### A comparison of electron affinity, band gap and ionisation energy across sheets that contain chlorine

The electron affinity, band gap and ionisation energy of 6 sheets that contain chlorine are given in the table below. None of these values is measured: each was calculated with HSE06 in Quantum ESPRESSO. Before these calculations, the structures were relaxed using a different method, PBEsol.

```
crystal	electron affinity (eV)	band gap (eV)	ionisation energy (eV)
ScFeCl6	5.61	3.115	8.725
MnCdBr2Cl2	3.49	4.093	7.579
AgCl	4.53	3.271	7.803
MnCdCl4	3.40	4.425	7.824
TiCrCl6	4.64	2.022	6.662
CrBr2Cl	4.38	3.233	7.617
```

The electron affinity ranges from 3.40 eV for MnCdCl4 up to 5.61 eV for ScFeCl6. The data suggest that the band gap tends to decrease as the electron affinity increases, even if not every crystal follows this. ScFeCl6 and TiCrCl6 are a case where the tendency fails, since ScFeCl6 has the larger electron affinity (5.61 eV compared with 4.64 eV) but a band gap that is larger (3.115 eV compared with 2.022 eV).